### Computed mean nearest-neighbour distance, band gap and density of crystals of space group P4/mmm

Calculations with PBEsol+D3(BJ) in SIESTA supplied the mean nearest-neighbour distance, band gap and density shown here for 9 crystals of space group P4/mmm. Unlike the other columns, the mean atomic mass comes directly from the formula, not from calculation.

| crystal | mean nearest-neighbour distance (Å) | mean atomic mass (u) | band gap (eV) | density (g/cm³) |
|---|---|---|---|---|
| Ca2TeSe | 3.0106 | 71.68 | 1.6 | 4.4 |
| Cs2LiBiCl6 | 2.7816 | 69.44 | 0.9 | 3.9 |
| Rb2LiBiCl6 | 2.7495 | 59.96 | 1.1 | 3.4 |
| K2LiBiCl6 | 2.7211 | 50.68 | 1.3 | 2.9 |
| Na2BrCl | 2.8363 | 40.33 | 4.8 | 2.9 |
| SrMgO2 | 2.3813 | 35.98 | 1.9 | 4.4 |
| CaMgS2 | 2.6934 | 32.13 | 2.2 | 2.7 |
| MgZnO2 | 2.1063 | 30.42 | 1.8 | 5.4 |
| LiGaO2 | 1.9103 | 27.17 | 0.9 | 5.5 |

Values of mean nearest-neighbour distance range from 1.9103 Å for LiGaO2 up to 3.0106 Å for Ca2TeSe. Mean atomic mass and mean nearest-neighbour distance tend to rise together here: where the mean atomic mass is higher, the mean nearest-neighbour distance is usually larger too. For Rb2LiBiCl6 (mean atomic mass 59.96 u, mean nearest-neighbour distance 2.7495 Å) and Na2BrCl (mean atomic mass 40.33 u, mean nearest-neighbour distance 2.8363 Å), the tendency fails: the higher mean atomic mass belongs to Rb2LiBiCl6, yet its mean nearest-neighbour distance is smaller. For K2LiBiCl6 2.7211 Å, Rb2LiBiCl6 2.7495 Å, Cs2LiBiCl6 2.7816 Å, where one element moves down its group, the mean nearest-neighbour distance goes up at every step.